For 8 crystals of four elements we calculated the formation energy and band gap with PBE, using VASP, and the results are collected in the table below.

```
crystal               formation energy (eV/atom)  band gap (eV)
CsNaPb2F6 (R3)                            -2.492            3.8
Sr2ZrHfO6 (P4mm)                          -3.326            3.4
LaGaBi2O6 (R3)                            -1.849            2.5
NaLaSn2O6 (C2/m)                          -2.027            2.3
Cs2CdPbCl6 (P4/mmm)                       -1.528            2.0
Ba4HfSn3O12 (Im-3m)                       -2.487            1.9
TiZnSeC (R3m)                             -0.017            0.4
Mg2Ge2Te3Se (P4/mmm)                      -0.498            0.0
```

There is a general tendency for the formation energy to be lower where the band gap is larger. LaGaBi2O6 and Ba4HfSn3O12 go against this tendency: with a band gap of 2.5 eV, LaGaBi2O6 exceeds Ba4HfSn3O12 (1.9 eV) in this respect, yet its formation energy, -1.849 eV/atom, is higher than that of Ba4HfSn3O12, -2.487 eV/atom. The band gap is largest for CsNaPb2F6 (3.8 eV) and smallest for Mg2Ge2Te3Se (0.0 eV).

PBE usually gives band gaps smaller than those measured.